### Computed bulk modulus, minimum optical phonon frequency and volume per atom for crystals that contain titanium

Listed below are the bulk modulus, minimum optical phonon frequency and volume per atom of 13 crystals that contain titanium. All values are calculated, with MACE-MPA-0 as the method and MACE as the program.

| crystal | structure | bulk modulus (GPa) | min. optical phonon at Γ (cm⁻¹) | volume per atom (Å³) |
|---|---|---|---|---|
| CaTiTeO2 | P3m1 | 77.8 | 106 | 16.60 |
| Ti6AgIr | Pm-3 | 141.1 | 65 | 16.01 |
| Ti2TaSi4Ge2 | C222 | 176.0 | 129 | 14.72 |
| Ti2CoCu3W2 | I4mm | 191.6 | 16 | 13.95 |
| Ba2TiNbO6 | Fm-3m | 156.2 | 115 | 13.80 |
| TiVSi4 | F222 | 154.6 | 188 | 13.22 |
| Ti2CoNiSi2 | Pmn2_1 | 175.5 | 119 | 13.18 |
| TiCo4W | F-43m | 208.6 | 48 | 12.22 |
| TiCo6W | P4/mmm | 219.6 | 136 | 11.72 |
| Hf2TiC2N | P-3m1 | 247.5 | 92 | 11.51 |
| TiInN2 | C2/m | 186.8 | 89 | 11.43 |
| Ti2NbCN2 | P-3m1 | 293.4 | 120 | 10.14 |
| TiIrO4 | P2_1/c | 247.8 | -106 | 10.09 |

The values of bulk modulus are bounded by those of Ti2NbCN2 and CaTiTeO2, at 293.4 GPa and 77.8 GPa respectively. On the whole, bulk modulus and volume per atom move in opposite directions across the table, although individual crystals depart from this. One departure from the trend concerns Ti2TaSi4Ge2 and TiVSi4. With a bulk modulus of 176.0 GPa, Ti2TaSi4Ge2 lies above TiVSi4 at 154.6 GPa, but its volume per atom, 14.72 Å³, is larger than that of TiVSi4, 13.22 Å³. The 3 crystals that contain nitrogen have a mean bulk modulus of 242.6 GPa, compared with 174.9 GPa for the others. In the phonon table, negative frequencies denote imaginary modes, which indicate that the structure is not stable in this form.